For 9 films that contain tin, the ionisation energy, electron affinity and minimum direct gap were calculated with r2SCAN+rVV10 using VASP. The results are tabulated below. Structures used here came from an earlier relaxation with PBE.

| crystal | crystal structure | film | ionisation energy (eV) | electron affinity (eV) | minimum direct gap (eV) |
|---|---|---|---|---|---|
| SiSn(0001) | P-6m2 | 21.1 Å, H-capped | 4.5 | 4.16 | 0.4 |
| GeSnTeSe(11-20) | R3m | 19.1 Å | 4.8 | 4.17 | 0.6 |
| GeSn(110) | zinc blende | 8.8 Å, H-capped | 4.7 | 3.83 | 0.9 |
| SnO2(001) | rutile | 4.9 Å | 6.5 | 5.75 | 1.1 |
| Tl2CdSnTe4(100) | I-42m | 8.7 Å | 5.7 | 4.32 | 1.4 |
| SnPb4SeS4(100) | I4mm | 8.5 Å | 4.8 | 3.39 | 1.4 |
| Ge3Sn(11-20) | R3m | 6.4 Å, H-capped | 4.8 | 3.65 | 1.5 |
| Mg2Sn(111) | antifluorite | 7.9 Å | 3.6 | 2.94 | 1.5 |
| SnSiO4(100) | – | 9 Å, O at the surface | 7.8 | 5.43 | 2.4 |

Crystals with a larger electron affinity mostly had a higher ionisation energy as well. Against this tendency, the ionisation energy of SiSn(0001) (4.5 eV) was lower than that of SnPb4SeS4(100) (4.8 eV), even though SiSn(0001) had the larger electron affinity (4.16 eV against 3.39 eV). Of the crystals in the table, SnO2(001) had the largest electron affinity (5.75 eV) and Mg2Sn(111) the smallest electron affinity (2.94 eV).